Calculations with SevenNet-l3i5 in SevenNet gave transverse speed of sound, Young's modulus, elastic constant C11 and formation energy for 12 crystals of four elements, as tabulated below.

| crystal | structure | transverse speed of sound (km/s) | Young's modulus (GPa) | C11 (GPa) | formation energy (eV/atom) |
|---|---|---|---|---|---|
| Hf3V3Al6C10 | P-3m1 | 4.3 | 304 | 359.6 | −0.444 |
| ZrMo3CN3 | P3m1 | 3.6 | 289 | 481.6 | −0.548 |
| Ba2SrZr3O9 | P4/mmm | 3.9 | 218 | 297.0 | −3.218 |
| Ta5AlSiC3 | R3m | 2.6 | 215 | 285.9 | −0.590 |
| Ba2HfNbO6 | P4/mmm | 3.3 | 209 | 299.4 | −3.055 |
| Ca2MgTeO6 | Fm-3m | 4.2 | 199 | 247.6 | −2.223 |
| Zr2TiSiO8 | I-4m2 | 3.8 | 176 | 327.8 | −3.101 |
| TaNbAg2O6 | R-3 | 2.8 | 161 | 254.9 | −1.871 |
| Ga2InBiO6 | R3 | 2.6 | 141 | 247.9 | −1.542 |
| RbLaZr2S6 | P4/mmm | 2.8 | 80 | 140.0 | −1.571 |
| RbKCd2F6 | Fm-3m | 2.3 | 61 | 106.2 | −2.486 |
| CaLiAlAu | F-43m | 1.5 | 36 | 64.9 | −0.436 |

In most pairs of crystals, the one with the higher elastic constant C11 also has the higher Young's modulus. An exception: Zr2TiSiO8 has an elastic constant C11 of 327.8 GPa against 285.9 GPa for Ta5AlSiC3, so the higher value, but a Young's modulus of 176 GPa against 215 GPa, which is lower.